The table lists the ionisation energy, mean nearest-neighbour distance, band gap and surface energy of 10 films with (010) faces that contain oxygen, calculated with r2SCAN in the unnamed plane-wave code.

| crystal | crystal structure | film | ionisation energy (eV) | mean nearest-neighbour distance (Å) | band gap (eV) | surface energy (J/m²) |
|---|---|---|---|---|---|---|
| SiGeO4(010) | P2_1/c | 8.7 Å | 8.856 | 1.76 | 3.8 | 1.225 |
| SiO2(010) | Pna2_1 | 10.7 Å | 8.270 | 1.59 | 4.4 | 2.160 |
| NiWO4(010) | P2/c | 5.6 Å | 7.946 | 1.81 | 2.1 | 1.014 |
| ZrGeO4(010) | Cmmm | 6.8 Å | 7.798 | 1.90 | 2.4 | 1.007 |
| SnSiO4(010) | Cmmm | 12.7 Å | 7.564 | 1.84 | 2.3 | 1.402 |
| NbVO5(010) | Cm | 5.5 Å | 6.888 | 1.73 | 2.2 | 0.594 |
| PbSO3(010) | P2_1/m | 8.0 Å | 6.175 | 1.73 | 2.9 | 0.487 |
| SrW2O6(010) | C2/m | 8.8 Å | 6.140 | 1.92 | 2.0 | 1.003 |
| MgVO3(010) | Cmcm | 10.1 Å | 5.218 | 1.82 | 1.6 | 0.877 |
| ZnCd3O4(010) | C2/m | 6.6 Å | 5.048 | 2.10 | 0.2 | 1.397 |

- The ionisation energy is mostly higher where the band gap is larger, though not in every case.
- PbSO3(010) and NiWO4(010) run against this tendency: PbSO3(010) has the larger band gap (2.9 eV against 2.1 eV), yet its ionisation energy is lower (6.175 eV against 7.946 eV).
- SiO2(010) shows the largest band gap, 4.4 eV, while ZnCd3O4(010) shows the smallest band gap, 0.2 eV.
- The mean band gap is 3.5 eV among the 3 crystals that contain silicon and 1.9 eV among the others.